Here you will find 7 point defects in crystals that contain aluminium with their distance to the site's neighbours and change in volume per atom, each value calculated using GFN1-xTB as implemented in tblite.

| crystal | crystal structure | defect | mean distance to neighbours (Å) | change in volume (%) |
|---|---|---|---|---|
| Al5AsP4 | R3m | 20% Ge | 2.42 | 1.79 |
| Al2AsP | P3m1 | Se-doped, cell of 32 atoms | 2.50 | 2.44 |
| Al4GaP5 | I-4 | 20% Se | 2.54 | 6.83 |
| AlInAsP | P3m1 | Zn-doped, cell of 36 atoms | 2.59 | 0.68 |
| Al5GaSbAs3P2 | Cm | 10% Zn | 2.65 | 0.36 |
| AlGa4As5 | R3m | In-doped, cell of 30 atoms | 2.66 | 0.11 |
| GaAl3As4 | P-43m | In-doped, cell of 32 atoms | 2.66 | 0.27 |

At 6.83 %, Al4GaP5 with 20% Se tops the table in change in volume per atom, while In-doped AlGa4As5 sits at the bottom with 0.11 %. Crystals with a larger distance to the site's neighbours tend to have a smaller change in volume per atom, though the trend has exceptions. Al4GaP5 with 20% Se runs against this trend. Its distance to the site's neighbours is larger than that of Al5AsP4 with 20% Ge (2.54 Å against 2.42 Å), yet its change in volume per atom is larger (6.83 % against 1.79 %).